The following table contains calculated values of the distance to the site's neighbours, change in volume per atom and substitution energy for 11 magnesium-doped crystals that contain phosphorus. The calculations were carried out in MACE with MACE-MPA-0.

```
crystal      crystal structure                      defect  mean distance to neighbours (Å)  change in volume (%)  substitution energy (eV)
Ga2In6As7P                  Pm  Mg-doped, cell of 32 atoms                           2.6130                  0.94                    -0.306
Al3In2AsP4                 R3m  Mg-doped, cell of 40 atoms                           2.4979                 -0.55                    -0.588
GaInP2                   P-4m2  Mg-doped, cell of 32 atoms                           2.5305                 -0.71                    -0.687
AlGa2AsP2                 P3m1  Mg-doped, cell of 24 atoms                           2.5357                  1.57                     0.619
GaAlP2                    P3m1  Mg-doped, cell of 36 atoms                           2.4983                  1.13                     0.386
Al3GaSbAs2P                 Pm  Mg-doped, cell of 32 atoms                           2.6269                  1.05                     0.255
AlInP2                   P-4m2  Mg-doped, cell of 32 atoms                           2.5232                  0.78                     0.265
AlGaIn4P6                   Cm  Mg-doped, cell of 48 atoms                           2.5311                 -0.51                    -0.612
Al2AsP                     R3m  Mg-doped, cell of 28 atoms                           2.5592                  2.02                     0.473
In4SbAsP2                  R3m  Mg-doped, cell of 32 atoms                           2.6585                 -0.71                    -0.715
InP                  rock salt  Mg-doped, cell of 32 atoms                           2.7628                 -0.64                    -0.577
```

Taken together, the 7 crystals that contain indium give a mean change in volume per atom of -0.20 %, the remaining ones a mean of 1.44 %. Crystals with a larger change in volume per atom mostly have a higher substitution energy as well. Mg-doped AlGaIn4P6 and Mg-doped InP run against this tendency. Although Mg-doped AlGaIn4P6 has the larger change in volume per atom (-0.51 %, compared with -0.64 % for Mg-doped InP), its substitution energy of -0.612 eV is lower than the -0.577 eV of Mg-doped InP. For the defect energies, neutral defects were assumed, and atoms were taken as exchanged with the pure elements.